## Computed defect formation energy and density of states near the Fermi level for a set of point defects in crystals that contain tantalum

Listed below are the defect formation energy and density of states near the Fermi level of 12 point defects in crystals that contain tantalum, as obtained from calculations at the r2SCAN level with the unnamed code.

```
crystal      crystal structure                                              defect  defect formation energy (eV)  DOS within 0.4 eV of the Fermi level (states/eV per atom)
Ta2Ag                     Cmmm                 Ta-on-Ag antisite, cell of 36 atoms                        −1.170                                                      0.844
TaRe                      Cmmm                        Re vacancy, cell of 31 atoms                         3.387                                                      0.493
ZrTaIr2Si2              Pmn2_1                 Ir-on-Zr antisite, cell of 24 atoms                         2.642                                                      0.430
TiTaSi4                   Amm2                 Ta-on-Ti antisite, cell of 30 atoms                         0.988                                                      0.394
Ta2VB6                    R-3m                    B interstitial, cell of 37 atoms                         5.709                                                      0.366
TaW2N3                   P-6m2  N vacancy (next to 3 Ta and 3 W), cell of 23 atoms                         1.608                                                      0.357
TiTaNb2C4                 P2/m                 Ti-on-Ta antisite, cell of 32 atoms                        −0.672                                                      0.321
Hf2Ta3Nb3C8                 Cm   Hf-on-Nb antisite (site 1 of 3), cell of 32 atoms                        −0.918                                                      0.283
Ta2AsP                    Imm2                        As vacancy, cell of 35 atoms                         4.099                                                      0.260
TaB                  rock salt                         B vacancy, cell of 31 atoms                         0.185                                                      0.230
HfTa2C3                   Immm                        Hf vacancy, cell of 29 atoms                         5.340                                                      0.224
TaNb2N3                  P-6m2                 Nb-on-Ta antisite, cell of 24 atoms                         0.000                                                      0.086
```

The defect formation energy ranges from −1.170 eV for the Ta-on-Ag antisite in Ta2Ag to 5.709 eV for the B interstitial in Ta2VB6. Within this set, the defect formation energy offers no reliable guide to the density of states near the Fermi level. Of the crystals in the table, 3 contain niobium. Their defect formation energy averages −0.530 eV, against 2.532 eV for the others.